Calculated minimum direct gaps for crystals that contain zirconium

The table lists minimum direct gaps for 11 crystals that contain zirconium, calculated with HSE06@PBE in GPAW 26.7.0. Structures used in these calculations had been relaxed with PBE. Mean atomic mass is listed for reference. It is determined by the formula and not by the calculations.

\begin{tabular}{lrrr}
\hline
crystal & structure & mean atomic mass (u) & minimum direct gap (eV) \\
\hline
SrCaZr2O6 & Amm2 & 41 & 5.849 \\
ZrO2 & P4\_2/nmc & 41 & 6.144 \\
Sr2ZrSnO6 & C2/m & 48 & 5.574 \\
Zr3HfO8 & Pmm2 & 48 & 6.233 \\
RbLaZr2O6 & Amm2 & 50 & 5.521 \\
CaZr2PbO6 & Pmm2 & 53 & 4.656 \\
ZrHfSnO6 & P3m1 & 54 & 4.510 \\
ZrHfO4 & R-3m & 56 & 5.541 \\
ZrHfS4 & I-4m2 & 66 & 1.986 \\
ZrHfPb2O6 & Cm & 78 & 4.100 \\
ZrHfGe2Se8 & P2 & 87 & 1.399 \\
\hline
\end{tabular}

A larger minimum direct gap is mostly accompanied by a lower mean atomic mass. The tendency does not hold for Zr3HfO8 compared with SrCaZr2O6. Although the minimum direct gap of Zr3HfO8 is larger (6.233 eV against 5.849 eV), its mean atomic mass, 48 u, is higher than the 41 u of SrCaZr2O6. ZrHfO4 and CaZr2PbO6 also run counter to the tendency. Of the two, ZrHfO4 has the larger minimum direct gap (5.541 eV versus 4.656 eV), while its mean atomic mass is higher (56 u versus 53 u).